Electron affinity, ionisation energy and band gap across films that contain arsenic

For 11 films that contain arsenic, the table gives the electron affinity, ionisation energy and band gap as calculated with WC in SIESTA. A relaxation with PBEsol provides the crystal structures used here.

```
crystal,crystal structure,film,electron affinity (eV),ionisation energy (eV),band gap (eV)
Al4GaAs2P3(11-20),R3m,3.9 Å,3.7,5.670,2.000
GaAs(11-20),wurtzite,4.0 Å,3.7,5.468,1.811
AlAs(11-20),wurtzite,8.0 Å,3.8,5.474,1.673
Ga3AlAs4(11-20),P3m1,8.0 Å,3.8,5.245,1.453
Ga5SbAs4(11-20),R3m,8.1 Å,3.9,4.809,0.910
Al3Ga2InAs6(010),Cm,18.3 Å,4.2,5.046,0.879
GaIn4As5(11-20),R3m,6.4 Å,4.5,4.920,0.399
MgSiAs2(110),I-42d,6.3 Å,4.6,4.987,0.388
GaIn2SbAs2(11-20),P3m1,6.5 Å,4.5,4.843,0.358
CaCd2As2(11-20),P-3m1,6.6 Å,4.0,4.301,0.306
In2AsN(110),–,"9 Å, N at the surface",4.6,4.790,0.208
```

The highest ionisation energy belongs to Al4GaAs2P3(11-20), with 5.670 eV. At the other end, the ionisation energy of CaCd2As2(11-20) is lowest, with 4.301 eV. In most cases, the crystal with the higher ionisation energy also has the larger band gap. MgSiAs2(110) departs from this trend: its ionisation energy is higher than that of Ga5SbAs4(11-20) (4.987 eV against 4.809 eV), yet its band gap is smaller (0.388 eV against 0.910 eV).